Crystals with the rutile structure: maximum zone-centre phonon frequency without LO shift and lattice parameter a

Calculations with AM05, run in SIESTA 5.4.2, supply the maximum zone-centre phonon frequency without LO shift and lattice parameter a of the 10 crystals with the rutile structure in the table.

| crystal | max. phonon at Γ, no LO shift (cm⁻¹) | a (Å) |
|---|---|---|
| SrBr2 | 139 | 7.100 |
| PbBr2 | 145 | 7.098 |
| SnBr2 | 144 | 7.030 |
| CaBr2 | 202 | 6.814 |
| FeBr2 | 201 | 6.210 |
| FeCl2 | 300 | 5.832 |
| SnO2 | 717 | 4.817 |
| TiO2 | 795 | 4.601 |
| GeO2 | 801 | 4.466 |
| SiO2 | 927 | 4.205 |

On the whole, the lattice parameter a falls as the maximum zone-centre phonon frequency without LO shift rises: where the maximum zone-centre phonon frequency without LO shift is higher, the lattice parameter a is mostly smaller. PbBr2 and SnBr2 run against this trend: PbBr2 has the higher maximum zone-centre phonon frequency without LO shift (145 cm⁻¹ against 144 cm⁻¹), yet its lattice parameter a is larger, 7.098 Å against 7.030 Å. Replacing one element by the next in its group raises the lattice parameter a each time: SiO2 4.205 Å, GeO2 4.466 Å, SnO2 4.817 Å. The lattice parameter a ranges from 4.205 Å for SiO2 to 7.100 Å for SrBr2. Averaged over the 4 crystals that contain oxygen, the lattice parameter a comes to 4.522 Å, compared with 6.681 Å for the rest.